Computed mean nearest-neighbour distance and density for a set of crystals of two elements

For 12 crystals of two elements, the table reports the mean nearest-neighbour distance and density. All entries come from PBE calculations that we run in Quantum ESPRESSO.

```
crystal,structure,mean nearest-neighbour distance (Å),density (g/cm³)
WO3,Im-3,1.9170,6.8
WC,WC type,2.2076,15.4
MnS2,Pnnm,2.2482,4.6
Fe4Co,R-3m,2.4579,8.1
Si2Pb,I-4m2,2.5583,5.4
CoRh,CsCl type,2.5710,10.3
CoIr,R-3m,2.6054,16.1
LaSi2,P4_332,2.6404,4.9
IrSb3,Im-3,2.6540,8.9
Ba3N,P6_3/mcm,2.7360,3.9
TaAl4,C2/m,2.7833,5.7
Al3Au,Cu3Au type,2.8646,6.9
```

Al3Au has the largest mean nearest-neighbour distance in the table (2.8646 Å), and WO3 has the smallest mean nearest-neighbour distance (1.9170 Å). We find no clear trend linking the density to the mean nearest-neighbour distance across these crystals. Although the density of WO3 (6.8 g/cm³) is close to that of Al3Au (6.9 g/cm³), their mean nearest-neighbour distance differs clearly, at 1.9170 Å and 2.8646 Å.